Listed below are formation energy and minimum optical phonon frequency of 10 crystals that contain calcium. Every value was calculated with PBEsol using VASP.

```
crystal,formation energy (eV/atom),min. optical phonon at Γ (cm⁻¹)
Ca2MgO3 (P-3m1),-2.92,163.88
CaLiAlF6 (P312),-3.61,128.30
Ca3Ag3Bi2P (P-6),-0.64,50.82
RbCaAs (P4/nmm),-0.85,46.06
CaAlInTe2S2 (C2),-0.91,43.18
SrCaSbI (Pmmm),-1.29,40.77
CaCdAsI (Pmm2),-0.72,27.01
CaPbF6 (Fm-3m),-2.69,-38.98
Ca2ZrHfO6 (P4/mmm),-3.29,-169.94
CaLiNbSnO6 (F-43m),-2.37,-209.31
```

Here, knowing the formation energy of a crystal says little about its minimum optical phonon frequency. A mean formation energy of -2.86 eV/atom belongs to the 3 crystals that contain oxygen. For the remaining crystals it is -1.53 eV/atom. Reading the table: each phonon frequency listed with a minus sign is imaginary. Where one appears, the structure is not stable as given.